## Computed mean nearest-neighbour distance and density of states near the Fermi level for films with (110) faces

The table lists the calculated mean nearest-neighbour distance and density of states near the Fermi level of 19 films with (110) faces, obtained at the r2SCAN level with VASP.

```
crystal	crystal structure	film	mean nearest-neighbour distance (Å)	DOS within 0.2 eV of the Fermi level (states/eV per atom)
NiRu(110)	P4/mmm	7.3 Å	2.4841	1.594
Zr2Cu(110)	I4/mmm	4.5 Å	2.6190	1.417
Nb2Mo3(110)	I4/mmm	4.5 Å	2.5740	1.142
Ir(110)	fcc	16.3 Å	2.6599	1.138
TiCu2AgW(110)	I4mm	3.8 Å	2.5390	1.086
ScZn(110)	CsCl type	14.0 Å	2.8693	0.967
NbAlCo2(110)	P4/mmm	3.9 Å	2.4612	0.958
RuMoSi(110)	half-Heusler	4.1 Å	2.3657	0.717
Mg4Ni3(110)	C2/m	11.4 Å	2.4718	0.621
Nb2VCN2(110)	I4/mmm	8.6 Å	2.0885	0.490
WSnTe4(110)	Imma	5.6 Å	2.6832	0.461
BeNi(110)	CsCl type	9.1 Å	2.2208	0.403
ZrTiNbN3(110)	I4mm	6.6 Å	2.1059	0.401
TaO2(110)	I4_1/amd	4.3 Å	1.9247	0.359
Li2CdGe(110)	Heusler	4.5 Å	2.7885	0.278
LiIn(110)	CsCl type	14.2 Å	2.9680	0.262
Li2GaAu(110)	F-43m	4.4 Å	2.5563	0.235
Al3Cu2Ag(110)	P2/m	9.5 Å	2.4548	0.228
NiPdSi2(110)	Pmm2	11.4 Å	2.3474	0.226
```

Among these crystals, LiIn(110) had the largest mean nearest-neighbour distance, at 2.9680 Å, and TaO2(110) the smallest, at 1.9247 Å. In this table, the mean nearest-neighbour distance and the density of states near the Fermi level showed no clear relation to each other. The mean nearest-neighbour distance hardly separated NiRu(110) from Mg4Ni3(110) (2.4841 Å against 2.4718 Å). The density of states near the Fermi level did, at 1.594 states/eV per atom against 0.621 states/eV per atom.